**Table of formation energy, density, Fermi velocity and volume per atom for crystals of two elements**

For 9 crystals of two elements, the table gives formation energy, density, Fermi velocity and volume per atom as calculated with LDA in Quantum ESPRESSO 7.5.

```
crystal   structure  formation energy (eV/atom)  density (g/cm³)  mean Fermi velocity (×10⁵ m/s)  volume per atom (Å³)
GaRu3    Cu3Au type                       0.174           11.660                             2.9                  13.3
In3Sb          Pmm2                       0.039            7.651                             7.7                  25.3
CuSn      NiAs type                      -0.065            8.567                            11.7                  17.7
CuPt      CsCl type                      -0.088           16.765                             3.2                  12.8
IrW          P4/nmm                      -0.101           21.289                             5.3                  14.7
TiSi      CsCl type                      -0.353            4.438                             2.7                  14.2
RhAs      NiAs type                      -0.398            9.437                             6.0                  15.6
Ni3Si    Cu3Au type                      -0.535            8.411                             1.6                  10.1
NbSi           Cmcm                      -0.633            6.766                             5.1                  14.8
```

The volume per atom is largest for In3Sb and smallest for Ni3Si, at 25.3 Å³ and 10.1 Å³. As a rule, where the Fermi velocity is higher, the volume per atom is larger too. CuPt and TiSi run against this: CuPt has the higher Fermi velocity (3.2 ×10⁵ m/s against 2.7 ×10⁵ m/s), yet its volume per atom is smaller (12.8 Å³ against 14.2 Å³).